Minimum direct gap and electron affinity across films that contain germanium

Below are the minimum direct gap and electron affinity of 8 films that contain germanium, all computed with PBE using Quantum ESPRESSO. The structures were relaxed beforehand with PBEsol, a different method.

| crystal | crystal structure | film | minimum direct gap (eV) | electron affinity (eV) |
|---|---|---|---|---|
| GeSn(110) | zinc blende | 10.8 Å, H-capped | 0.55 | 3.91 |
| Sc2GeTe3Se(010) | Imm2 | 8.7 Å | 0.68 | 4.15 |
| MgGeN2(11-20) | P3m1 | 11.2 Å | 0.73 | 4.03 |
| SiGe(10-10) | wurtzite | 10.1 Å, H-capped | 0.83 | 3.58 |
| SiGeO4(001) | P-42_1m | 16.7 Å | 1.01 | 5.33 |
| ZrGeO4(100) | Cmmm | 13.1 Å | 1.22 | 6.50 |
| HfGeO4(100) | Cmmm | 13.1 Å | 1.31 | 6.57 |
| Si2Ge(110) | C2/m | 11.1 Å, H-capped | 1.57 | 3.57 |

The electron affinity says little about the minimum direct gap in this set of crystals. SiGe(10-10) (3.58 eV) and Si2Ge(110) (3.57 eV) hardly differ in electron affinity, but their minimum direct gap is 0.83 eV and 1.57 eV.